# Surface energy and work function of films that contain titanium

For 6 films that contain titanium I calculated the surface energy and work function with WC, running the calculations in SIESTA. The table lists the results.

| crystal | crystal structure | film | surface energy (J/m²) | work function (eV) |
|---|---|---|---|---|
| TiWO4(100) | I-4m2 | 7.7 Å | 1.1 | 3.8 |
| TiPdSi2(010) | P2_1/m | 3.5 Å | 1.6 | 4.5 |
| TiAl2(001) | I4_1/amd | 6.0 Å | 1.8 | 4.0 |
| TiSi(100) | Cmmm | 5.5 Å | 1.9 | 3.7 |
| Ti2O3(0001) | R-3c | 6.9 Å | 2.0 | 2.6 |
| TiMoN(110) | I4_1md | 4.4 Å | 3.1 | 3.3 |

Crystals with a larger work function mostly have a lower surface energy. Compare TiPdSi2(010) with TiWO4(100). With 4.5 eV against 3.8 eV, TiPdSi2(010) has a larger work function, yet its surface energy of 1.6 J/m² is higher than the 1.1 J/m² of TiWO4(100). Of all the crystals here, TiMoN(110) has the highest surface energy (3.1 J/m²) and TiWO4(100) the lowest surface energy (1.1 J/m²).